Crystals of three elements: shear modulus, elastic constant C11 and band gap

This page collects calculated shear modulus, elastic constant C11 and band gap for 9 crystals of three elements. The calculations were carried out in SIESTA at the WC level.

| crystal | shear modulus (GPa) | C11 (GPa) | band gap (eV) |
|---|---|---|---|
| Ga4Sb3P (P-43m) | 33.13 | 87.0 | 0.0 |
| BaNbO3 (cubic perovskite) | 103.05 | 365.8 | 0.0 |
| NbFeSb (half-Heusler) | 83.53 | 337.1 | 0.5 |
| BaAgBi (P6_3/mmc) | 26.13 | 100.9 | 0.0 |
| KYS2 (R-3m) | 30.41 | 97.8 | 2.1 |
| KTiS2 (P-3m1) | 39.27 | 113.2 | 0.0 |
| MgZnO2 (P-4m2) | 36.62 | 205.8 | 2.0 |
| AlGa2Sb3 (I-4m2) | 30.57 | 99.0 | 0.4 |
| CaLiSb (P4/nmm) | 28.78 | 88.3 | 0.8 |

Among the listed crystals, the elastic constant C11 is highest for BaNbO3, at 365.8 GPa, and lowest for Ga4Sb3P, at 87.0 GPa. A tendency can be seen for the elastic constant C11 to be higher in crystals whose shear modulus is higher. Ga4Sb3P and BaAgBi go against this. Although the shear modulus of Ga4Sb3P (33.13 GPa) is higher than that of BaAgBi (26.13 GPa), a lower elastic constant C11 is obtained for Ga4Sb3P: 87.0 GPa against 100.9 GPa.